The table lists the outward shift of the neighbours and maximum gap near the Fermi level of 9 point defects in crystals that contain titanium, calculated with r2SCAN+D3(BJ) in VASP 6.6.1.

| crystal | crystal structure | defect | mean outward shift of neighbours (Å) | max. gap near the Fermi level (eV) |
|---|---|---|---|---|
| TiSnSeS3 | P3m1 | Ti vacancy (next to 3 S and 3 Se), cell of 35 atoms | -0.173 | 0.32 |
| Hf2TiS6 | C2/m | Ti-on-Hf antisite, cell of 27 atoms | -0.077 | 0.69 |
| ZrTiSe2S2 | P3m1 | S-on-Se antisite (next to 3 Ti), cell of 24 atoms | -0.035 | 0.34 |
| ZrTiSeS3 | P3m1 | Zr vacancy, cell of 23 atoms | 0.012 | 0.47 |
| ZrTi2S6 | P-3m1 | Zr-on-Ti antisite, cell of 36 atoms | 0.092 | 0.41 |
| HfTiS4 | P-3m1 | Hf vacancy, cell of 23 atoms | 0.250 | 0.78 |
| TiSnSe2S2 | P3m1 | Se vacancy (next to 3 Ti), cell of 23 atoms | 0.258 | 0.33 |
| TiSn2Se2S4 | P3m1 | Se vacancy (next to 3 Ti), cell of 35 atoms | 0.261 | 0.28 |
| Hf3TiS8 | P2/m | S vacancy (site 1 of 3), cell of 23 atoms | 0.344 | 1.27 |

No consistent trend links the maximum gap near the Fermi level to the outward shift of the neighbours across these crystals. The largest and smallest values of outward shift of the neighbours are found for the S vacancy in Hf3TiS8 (0.344 Å) and the Ti vacancy in TiSnSeS3 (-0.173 Å) respectively.